Crystals that contain nickel compared by Fermi velocity and net spin moment per atom

For 8 crystals that contain nickel, the Fermi velocity and net spin moment per atom were calculated with WC, using SIESTA 5.4.2, and the results are collected in the following table. The crystal structures had been relaxed beforehand with PBEsol.

```
crystal   structure  mean Fermi velocity (×10⁵ m/s)  net moment per atom (μB)
GaNi3    Cu3Au type                           2.274                       0.2
NiCu           R-3m                           3.506                       0.1
MnNi      CsCl type                           3.293                       2.2
Ni2Pt     CdI2 type                           2.887                       0.5
FeNi2     CdI2 type                           3.665                       1.3
NiPt         P4/mmm                           3.296                       0.5
CoNi      CsCl type                           2.204                       1.2
Ni2PdPt        C2/m                           2.578                       0.5
```

Comparing the net spin moment per atom with the Fermi velocity across the table reveals no consistent pattern. The Fermi velocity is highest for FeNi2, at 3.665 ×10⁵ m/s, and lowest for CoNi, at 2.204 ×10⁵ m/s.